Results for crystals of space group F-43m: elastic constant C12 and formation energy

Below are 6 crystals of space group F-43m with their elastic constant C12 and formation energy, as calculated in GPAW with PBEsol.

```
crystal,C12 (GPa),formation energy (eV/atom)
LiAgPtSn,114.24,-0.44
NbMnAlCo,140.06,-0.36
KAl2Ga,29.71,0.27
NaTlGeF6,23.58,-2.46
KGaHg2,26.40,-0.02
ZrInFeCo,120.12,-0.22
```

In terms of formation energy, NaTlGeF6 sits at the low end with −2.46 eV/atom and KAl2Ga at the high end with 0.27 eV/atom. There is no clear pattern linking the elastic constant C12 to the formation energy in this table.

Not every crystal in this list is necessarily one that can be made, since calculations of this kind don't show that, and some exist only on paper.